The volume per atom, elastic constant C11, transverse speed of sound and formation energy of 8 crystals of space group P3m1 are given in the table. All of them were obtained from calculations with MACE-MPA-0 in MACE 0.3.16.

| crystal | volume per atom (Å³) | C11 (GPa) | transverse speed of sound (km/s) | formation energy (eV/atom) |
|---|---|---|---|---|
| NbMo7N8 | 10.110 | 486.67 | 4.096 | -0.4459 |
| ZrHf2VN4 | 11.106 | 439.37 | 3.628 | -1.5188 |
| ZrHfCrN3 | 10.691 | 396.82 | 3.451 | -1.3202 |
| Al2BN3 | 9.093 | 338.19 | 5.423 | -1.0716 |
| LaNdO3 | 16.073 | 198.82 | 2.345 | -3.5510 |
| Al2Co2Cu | 13.361 | 195.68 | 2.876 | -0.1747 |
| GaInP2 | 23.854 | 112.44 | 2.718 | -0.2928 |
| InCuSnBi | 26.381 | 56.57 | 1.132 | 0.0612 |

As a rough guide, the crystals whose elastic constant C11 is higher are mostly the ones whose volume per atom is smaller. An example that does not fit is ZrHf2VN4, whose elastic constant C11 of 439.37 GPa is higher than the 338.19 GPa of Al2BN3, while its volume per atom, at 11.106 Å³, is larger than the 9.093 Å³ of Al2BN3. Among the 4 crystals that contain nitrogen, the elastic constant C11 averages 415.26 GPa, while the other crystals average 140.88 GPa.